Sulfur vacancies, maximum shift of a host atom, maximum gap near the Fermi level and defect formation energy

For 13 sulfur vacancies, the table gives the maximum shift of a host atom, maximum gap near the Fermi level and defect formation energy as calculated with r2SCAN in the unnamed code.

```
crystal     crystal structure                                               defect  max. shift of a host atom (Å)  max. gap near the Fermi level (eV)  defect formation energy (eV)
Zn3Be2SeS4                R3m            S vacancy (site 4 of 4), cell of 39 atoms                           0.40                                 1.2                           4.0
RbInS2                 I4/mcm                          S vacancy, cell of 31 atoms                           0.24                                 1.8                           2.8
Y2CS                     R-3m                          S vacancy, cell of 27 atoms                           0.03                                 0.5                           5.0
BaS2                     C2/c                          S vacancy, cell of 23 atoms                           0.51                                 1.9                           1.0
Mg3Zn2S5               I4/mmm  S vacancy (next to 4 Mg and 2 Zn), cell of 49 atoms                           0.13                                 0.9                           3.6
La4MgS6O               P6_3mc            S vacancy (3-fold site), cell of 23 atoms                           0.15                                 2.0                           4.6
Na6S5O                   P31m            S vacancy (site 2 of 3), cell of 35 atoms                           1.28                                 1.6                           0.5
SnPS3                      Pc            S vacancy (site 1 of 6), cell of 39 atoms                           1.12                                 2.3                           1.2
Bi2SO2                 I4/mmm                          S vacancy, cell of 24 atoms                           0.07                                 1.0                           3.1
Rb2MnS2                  Ibam                          S vacancy, cell of 29 atoms                           0.16                                 0.9                           4.5
Zn3Hg2S5                  R3m            S vacancy (site 4 of 5), cell of 29 atoms                           1.51                                 0.8                           2.3
La3SO3                    R-3                          S vacancy, cell of 27 atoms                           0.03                                 2.6                           5.3
TaCr3Ag2S8               R-3m  S vacancy (next to 1 Ag and 3 Cr), cell of 27 atoms                           1.70                                 0.6                           2.6
```

The defect formation energy ranges from 0.5 eV for the S vacancy in Na6S5O to 5.3 eV for the S vacancy in La3SO3. A larger maximum shift of a host atom generally goes with a lower defect formation energy. The S vacancy in Rb2MnS2 and the S vacancy in Bi2SO2 run against this tendency. The S vacancy in Rb2MnS2 has the larger maximum shift of a host atom, 0.16 Å against 0.07 Å, but its defect formation energy, 4.5 eV, is higher than the 3.1 eV of the S vacancy in Bi2SO2. The defects considered carry no charge, and the reference for exchanged atoms is the pure elements.